For 10 crystals that contain sodium, the volume per atom and band gap given here were calculated with PBE, using VASP.

```
crystal    structure  volume per atom (Å³)  band gap (eV)
Cs2NaBiI6      Fm-3m                 49.05          2.114
NaBr       CsCl type                 25.95          2.918
K3NaLi4S4      P-43m                 24.78          2.733
Na2InAuP2      P-4m2                 21.64          0.000
RbNa3F4         Imma                 16.81          4.763
Na8NbGaO8       C2/m                 15.65          0.000
NaScZr2O6      Fm-3m                 13.88          0.923
Na2VF6         P-3m1                 12.83          0.000
NaFeO2          C2/m                 10.85          0.000
NaVO2           C2/m                 10.47          0.000
```

The volume per atom is largest for Cs2NaBiI6 and smallest for NaVO2, with values of 49.05 Å³ and 10.47 Å³. Where the volume per atom is larger, the band gap is mostly larger as well. For Cs2NaBiI6 (volume per atom 49.05 Å³, band gap 2.114 eV) and RbNa3F4 (volume per atom 16.81 Å³, band gap 4.763 eV), the tendency fails: the larger volume per atom belongs to Cs2NaBiI6, yet its band gap is smaller. The 4 crystals that contain oxygen have a mean volume per atom of 12.71 Å³, and the others one of 25.18 Å³.

Calculated with PBE, a band gap usually comes out below the measured value. Calculations of this kind do not show whether all of these crystals can be made, and some of them exist only on paper.